Volume per atom and density for a set of crystals of four elements

The table below lists the volume per atom and density of 12 crystals of four elements, as calculated with HISS+SOC in the unnamed plane-wave code.

| crystal | structure | volume per atom (Å³) | density (g/cm³) |
|---|---|---|---|
| Li2Ga2SeS3 | C2 | 20.50 | 3.326 |
| LiGaSeS | I2_12_12_1 | 21.29 | 3.660 |
| Al2InSb2P | P3m1 | 27.59 | 4.446 |
| Al5Ga3Sb4As4 | Cm | 26.18 | 4.484 |
| ZnCu2GeSe4 | I-42m | 21.78 | 5.537 |
| Li2TaNbSe6 | R3 | 21.95 | 5.761 |
| HfTi2NiSi4 | Pm | 15.04 | 6.147 |
| HfTi2MoSi4 | Pm | 14.73 | 6.798 |
| Sr2ZnWO6 | I4/m | 12.32 | 7.016 |
| TiTaAlC | P6_3mc | 13.76 | 8.078 |
| ZrTaAlC | P6_3mc | 15.42 | 8.375 |
| TaAlMoC | P6_3mc | 13.49 | 9.722 |

In general, a larger volume per atom goes together with a lower density in this set, although the relation is not strict. The tendency does not hold for Al5Ga3Sb4As4 and Li2Ga2SeS3. With a volume per atom of 26.18 Å³, Al5Ga3Sb4As4 exceeds Li2Ga2SeS3 (20.50 Å³) in this respect, but its density of 4.484 g/cm³ is higher than that of Li2Ga2SeS3, which is 3.326 g/cm³. The density of Al5Ga3Sb4As4 exceeds that of Li2Ga2SeS3 even though its volume per atom is larger. This follows from the mean atomic mass, which is 70.7 u for Al5Ga3Sb4As4 and 41.1 u for Li2Ga2SeS3. For the subset of 3 crystals that contain carbon, the average density amounts to 8.725 g/cm³, whereas the other crystals give an average of 5.242 g/cm³. At the upper end of the density values stands TaAlMoC, with 9.722 g/cm³. At the lower end stands Li2Ga2SeS3, with 3.326 g/cm³.